The table below lists the surface energy and mean nearest-neighbour distance of 10 films with (010) faces, all calculated at the EAM level with LAMMPS.

| crystal | crystal structure | film | surface energy (J/m²) | mean nearest-neighbour distance (Å) |
|---|---|---|---|---|
| FeCo(010) | P2_1/m | 8.0 Å | 1.8 | 2.42 |
| CoNiCu(010) | Imm2 | 8.8 Å | 1.8 | 2.50 |
| NiCu2(010) | Immm | 8.8 Å | 2.5 | 2.51 |
| NiCu2Pt(010) | Cm | 7.9 Å | 2.4 | 2.51 |
| Al3Co2Ag2(010) | Cm | 4.3 Å | 1.4 | 2.60 |
| Al2Cu(010) | Cmcm | 17.5 Å | 1.3 | 2.63 |
| TaMo(010) | Cmmm | 11.7 Å | 2.2 | 2.75 |
| TiMo(010) | Cmmm | 9.3 Å | 1.8 | 2.75 |
| TaW(010) | Cmmm | 9.3 Å | 2.3 | 2.76 |
| TiTa(010) | Cmmm | 9.2 Å | 1.7 | 2.80 |

The mean nearest-neighbour distance ranges from 2.42 Å for FeCo(010) to 2.80 Å for TiTa(010). No evident connection between the mean nearest-neighbour distance and the surface energy emerges from these values. With mean nearest-neighbour distances of 2.75 Å and 2.76 Å, TiMo(010) and TaW(010) are hardly distinguishable in this respect, yet the surface energy is 1.8 J/m² for the one and 2.3 J/m² for the other.